# Point defects in crystals that contain aluminium: computed substitution energy, density of states near the Fermi level and change in volume per atom

For 16 point defects in crystals that contain aluminium we compute the substitution energy, density of states near the Fermi level and change in volume per atom with PBEsol in VASP. The table gives the values.

| crystal | crystal structure | defect | substitution energy (eV) | DOS within 0.4 eV of the Fermi level (states/eV per atom) | change in volume (%) |
|---|---|---|---|---|---|
| SrAl4 | I4/mmm | Cs-doped, cell of 25 atoms | 1.868 | 0.28 | 2.121 |
| Al2CoNi | P4/mmm | Ru-doped, cell of 32 atoms | −0.196 | 0.51 | 1.137 |
| AlCo | CsCl type | Ru-doped, cell of 32 atoms | 2.674 | 0.58 | 1.096 |
| AlP | NiAs type | Sn-doped, cell of 72 atoms | 1.339 | 0.19 | 1.025 |
| Li3Al2 | R-3m | Sn-doped, +1% biaxial strain in the (0001) plane, cell of 35 atoms | −0.618 | 0.18 | 0.433 |
| Al6GaSbP6 | R3m | Hg-doped, cell of 42 atoms | 0.808 | 0.07 | 0.352 |
| Ti2AlC | P6_3/mmc | Ta-doped, cell of 32 atoms | 0.124 | 0.39 | 0.244 |
| La3Al11 | Immm | Ge-doped, cell of 28 atoms | 0.059 | 0.41 | 0.037 |
| TaNbAl6 | P4/mmm | Ti-doped, cell of 32 atoms | 0.075 | 0.20 | −0.028 |
| Al2PN | R-3m | C-doped, cell of 28 atoms | 0.977 | 0.18 | −0.050 |
| AlMo3 | Pm-3n | Ga-doped, cell of 32 atoms | 0.180 | 0.43 | −0.060 |
| CrAlCo2 | Heusler | Fe-doped, cell of 32 atoms | −0.395 | 0.84 | −0.073 |
| Al2CuRh | P4/mmm | Zn-doped, cell of 32 atoms | 0.626 | 0.32 | −0.128 |
| TiTa3Al2C2 | P3m1 | N-doped, cell of 32 atoms | −0.732 | 0.34 | −0.314 |
| Al4RhIr | P4/mmm | Ni-doped, cell of 24 atoms | 0.891 | 0.35 | −0.961 |
| HfAl3 | I4/mmm | Mo-doped, cell of 32 atoms | 1.114 | 0.33 | −1.534 |

The density of states near the Fermi level is highest for Fe-doped CrAlCo2, at 0.84 states/eV per atom, and lowest for Hg-doped Al6GaSbP6, at 0.07 states/eV per atom. In this table the density of states near the Fermi level and the substitution energy show no clear relation. For the 3 crystals that contain cobalt, the mean density of states near the Fermi level is 0.64 states/eV per atom, compared with 0.28 states/eV per atom for the rest. The defect energies refer to neutral defects, with atoms exchanged with the pure elements.